The table lists the density of states near the Fermi level and substitution energy of 8 antimony-doped crystals that contain silicon, calculated with r2SCAN in VASP.

```json
[
  {"crystal": "Mo5Si3", "crystal structure": "I4/mcm", "defect": "Sb-doped, cell of 48 atoms", "DOS within 0.4 eV of the Fermi level (states/eV per atom)": 0.63, "substitution energy (eV)": 3.247},
  {"crystal": "Nb5Si3", "crystal structure": "P6_3/mcm", "defect": "Sb-doped, cell of 32 atoms", "DOS within 0.4 eV of the Fermi level (states/eV per atom)": 0.57, "substitution energy (eV)": 1.419},
  {"crystal": "TiSi", "crystal structure": "Pnma", "defect": "Sb-doped, cell of 32 atoms", "DOS within 0.4 eV of the Fermi level (states/eV per atom)": 0.45, "substitution energy (eV)": 5.262},
  {"crystal": "NbReSi", "crystal structure": "P-62m", "defect": "Sb-doped, cell of 27 atoms", "DOS within 0.4 eV of the Fermi level (states/eV per atom)": 0.45, "substitution energy (eV)": 2.833},
  {"crystal": "MoSi3C4", "crystal structure": "P3m1", "defect": "Sb-doped, cell of 32 atoms", "DOS within 0.4 eV of the Fermi level (states/eV per atom)": 0.31, "substitution energy (eV)": 3.430},
  {"crystal": "AlCo2Si2", "crystal structure": "P-3m1", "defect": "Sb-doped, cell of 45 atoms", "DOS within 0.4 eV of the Fermi level (states/eV per atom)": 0.30, "substitution energy (eV)": 1.714},
  {"crystal": "LiRh2Si2", "crystal structure": "P4/mbm", "defect": "Sb-doped, cell of 30 atoms", "DOS within 0.4 eV of the Fermi level (states/eV per atom)": 0.26, "substitution energy (eV)": 1.962},
  {"crystal": "Mo3Si5Ge", "crystal structure": "Fmm2", "defect": "Sb-doped, cell of 27 atoms", "DOS within 0.4 eV of the Fermi level (states/eV per atom)": 0.16, "substitution energy (eV)": 2.262}
]
```

Values of density of states near the Fermi level range from 0.16 states/eV per atom for Sb-doped Mo3Si5Ge to 0.63 states/eV per atom for Sb-doped Mo5Si3. The density of states near the Fermi level does not follow the substitution energy in any clear way here.